We calculate the formation energy, volume per atom and density of 10 crystals that contain indium with r2SCAN in GPAW, and the following table reports the results. We derive the mean atomic mass from the formula alone, not from the calculations.

<table>
<tr><th>crystal</th><th>structure</th><th>formation energy (eV/atom)</th><th>volume per atom (Å³)</th><th>mean atomic mass (u)</th><th>density (g/cm³)</th></tr>
<tr><td>In2CdTe4</td><td>P1</td><td>-0.4966</td><td>36.0</td><td>122</td><td>5.620</td></tr>
<tr><td>Ga3In5Te8</td><td>C2</td><td>-0.3597</td><td>31.7</td><td>113</td><td>5.908</td></tr>
<tr><td>Ga3In3Sb5As</td><td>Cm</td><td>-0.2519</td><td>30.6</td><td>103</td><td>5.589</td></tr>
<tr><td>In3As2P</td><td>C222_1</td><td>-0.3923</td><td>27.4</td><td>88</td><td>5.304</td></tr>
<tr><td>InAgSn</td><td>half-Heusler</td><td>0.1117</td><td>26.1</td><td>114</td><td>7.253</td></tr>
<tr><td>GaInSe2</td><td>I222</td><td>-0.5151</td><td>25.9</td><td>86</td><td>5.482</td></tr>
<tr><td>In3Ag3BiSb</td><td>Pm</td><td>0.0449</td><td>24.6</td><td>125</td><td>8.429</td></tr>
<tr><td>In3P2N</td><td>Pm</td><td>-0.1756</td><td>21.8</td><td>70</td><td>5.327</td></tr>
<tr><td>In4Cu7Au</td><td>P-3m1</td><td>0.0117</td><td>15.4</td><td>92</td><td>9.919</td></tr>
<tr><td>In4Cu7Pd</td><td>P-3m1</td><td>-0.0654</td><td>15.0</td><td>84</td><td>9.329</td></tr>
</table>

Among these crystals, In4Cu7Au has the highest density, 9.919 g/cm³, and In3As2P the lowest, 5.304 g/cm³. The formation energy and the density largely move together: where the formation energy is higher, the density is usually higher too. One exception concerns In3P2N and In2CdTe4: In3P2N has the higher formation energy, -0.1756 eV/atom compared with -0.4966 eV/atom, but its density, 5.327 g/cm³, is lower than the 5.620 g/cm³ of In2CdTe4. The mean density is 5.660 g/cm³ among the 3 crystals that contain gallium and 7.312 g/cm³ among the others.